Listed below are 6 point defects in crystals that contain antimony with their distance to the site's neighbours and maximum gap near the Fermi level, as calculated with optB88-vdW in CP2K 2026.2.

| crystal | crystal structure | defect | mean distance to neighbours (Å) | max. gap near the Fermi level (eV) |
|---|---|---|---|---|
| Sr2Ca2BiSbO | I4mm | P-doped, cell of 35 atoms | 3.2708 | 0.87 |
| Sb2TeSe2 | R3m | As-doped, cell of 35 atoms | 2.9855 | 0.33 |
| GeSb2Se4 | R3m | Cd-doped, cell of 28 atoms | 2.9102 | 0.31 |
| Sb4Te3S3 | – | Pb-doped, sheet, cell of 20 atoms | 3.1481 | 0.79 |
| SnSb2Te4 | R-3m | I-doped, cell of 28 atoms | 3.3040 | 0.22 |
| ScGe2SbTe5 | P3m1 | 5% Bi | 3.0423 | 0.36 |

Of the crystals listed, P-doped Sr2Ca2BiSbO had the largest maximum gap near the Fermi level, 0.87 eV, and I-doped SnSb2Te4 had the smallest maximum gap near the Fermi level, 0.22 eV. Between the distance to the site's neighbours and the maximum gap near the Fermi level, the table revealed no consistent tendency.